**Band gap, mean nearest-neighbour distance and effective electron mass of crystals that contain strontium**

The table lists the band gap, mean nearest-neighbour distance and effective electron mass of 12 crystals that contain strontium, which we calculate with PBEsol in the unnamed code. Measured band gaps are usually larger than those that PBEsol gives.

| crystal | band gap (eV) | mean nearest-neighbour distance (Å) | electron mass (mₑ) |
|---|---|---|---|
| CsSrCl3 (cubic perovskite) | 4.987 | 3.0372 | 0.41 |
| SrCdSn2P4 (I-4) | 0.329 | 2.5689 | 0.07 |
| SrPbO2 (P-3m1) | 0.886 | 2.5477 | 0.50 |
| Ba3SrZr2Hf2O12 (I4mm) | 3.325 | 2.2429 | 0.50 |
| BaSrZr2O6 (P4/mmm) | 3.232 | 2.2412 | 0.49 |
| Ba2SrHf3O9 (Pmm2) | 3.609 | 2.2295 | 0.47 |
| BaSrHfSnO6 (Pmmm) | 3.516 | 2.2200 | 0.35 |
| SrCaSn2O6 (Fm-3m) | 1.536 | 2.1870 | 0.21 |
| BaSrZrTiO6 (P4_2/mmc) | 2.407 | 2.1500 | 0.58 |
| Sr3Zr2TiO9 (Cmmm) | 2.547 | 2.1181 | 0.64 |
| BaSrTi2O6 (Pmma) | 1.812 | 2.1174 | 0.56 |
| Sr2MnSiO6 (P-3m1) | 1.335 | 1.9857 | 1.44 |

Across the table, the band gap does not follow the mean nearest-neighbour distance in any clear way. Although the mean nearest-neighbour distance of BaSrHfSnO6 (2.2200 Å) is close to that of SrCaSn2O6 (2.1870 Å), the two differ clearly in band gap, with 3.516 eV and 1.536 eV.